Table of formation energy, volume per atom and density for crystals that contain gallium

This table holds the formation energy, volume per atom and density of 11 crystals that contain gallium. The numbers come from SevenNet-l3i5 calculations run in SevenNet. No calculation is needed for the mean atomic mass. The formula gives it.

| crystal | structure | formation energy (eV/atom) | volume per atom (Å³) | density (g/cm³) | mean atomic mass (u) |
|---|---|---|---|---|---|
| AlGa3P4 | P3m1 | −0.473 | 20.9 | 3.58 | 45 |
| AlGa4AsP4 | R3m | −0.449 | 21.3 | 3.93 | 50 |
| GaInP2 | P-4m2 | −0.313 | 23.5 | 4.35 | 62 |
| Al2GaInSb2As2 | Cc | −0.253 | 28.2 | 4.65 | 79 |
| Ga2PN | R3m | −0.166 | 16.3 | 4.70 | 46 |
| LiGaO2 | R-3m | −1.966 | 9.2 | 4.91 | 27 |
| AlGa3Ag4Te8 | C2 | −0.314 | 31.7 | 5.53 | 106 |
| TiGa3O6 | R3 | −2.035 | 10.4 | 5.66 | 35 |
| ScZn2GaIn2O8 | Pm | −1.910 | 12.6 | 5.68 | 43 |
| GaInB2N4 | Pm | −0.240 | 9.4 | 5.82 | 33 |
| Ga3InO6 | R-3 | −1.725 | 10.8 | 6.43 | 42 |

Compare the mean atomic mass and volume per atom columns. Mostly, where the mean atomic mass is higher, the volume per atom is larger too. Not all crystals follow it. Ga2PN has a higher mean atomic mass than AlGa3P4, 46 u versus 45 u. Its volume per atom, however, is smaller: 16.3 Å³ versus 20.9 Å³. Of all crystals in the table, AlGa3Ag4Te8 has the largest volume per atom (31.7 Å³). LiGaO2 has the smallest volume per atom (9.2 Å³).